The table below lists the minimum optical phonon frequency, formation energy, Young's modulus and maximum zone-centre phonon frequency without LO shift of 14 crystals of space group Cm, all calculated with MACE-MPA-0 in MACE 0.3.16.

```
crystal      min. optical phonon at Γ (cm⁻¹)  formation energy (eV/atom)  Young's modulus (GPa)  max. phonon at Γ, no LO shift (cm⁻¹)
Zn3HgSe2S2                              21.1                     −0.5898                  58.92                                293.13
Ni3Sn2Bi2                               70.8                     −0.0949                  86.36                                192.22
Ga5SbAs4                                55.9                     −0.2973                  74.89                                242.90
MnZnCd2Te4                              31.8                     −0.3972                  36.90                                171.92
B6Sb5As                                 87.9                      0.3307                 142.09                                487.22
Si5Ge6Pb                                49.6                      0.1029                  83.70                                319.04
Hf5Se3S                                 71.0                     −1.0298                 107.03                                248.07
La3Al2Ga2Cl                             73.6                     −0.9070                  93.46                                288.33
Ta5VN3                                  91.9                     −0.8812                 292.19                                557.46
CoNiSnS4                                69.3                     −0.3314                  60.32                                370.18
Al2InBAs4                               61.0                     −0.1080                  74.23                                414.25
AlGaIn3Sb5                              38.6                     −0.1346                  52.68                                287.32
YAl3Ga2N6                              139.4                     −1.1424                 213.30                                776.17
MgZn2HgO4                               33.8                     −1.5201                  80.61                                496.63
```

Crystals with a higher minimum optical phonon frequency tend to have a higher Young's modulus as well, though there are exceptions. Counterexample: CoNiSnS4, minimum optical phonon frequency 69.3 cm⁻¹, Young's modulus 60.32 GPa, against Si5Ge6Pb, minimum optical phonon frequency 49.6 cm⁻¹, Young's modulus 83.70 GPa. The minimum optical phonon frequency is higher for CoNiSnS4, the Young's modulus lower. The table spans minimum optical phonon frequency values from 21.1 cm⁻¹ for Zn3HgSe2S2 up to 139.4 cm⁻¹ for YAl3Ga2N6.

Not every crystal here is necessarily makeable, and these calculations cannot settle that. Some exist only on paper.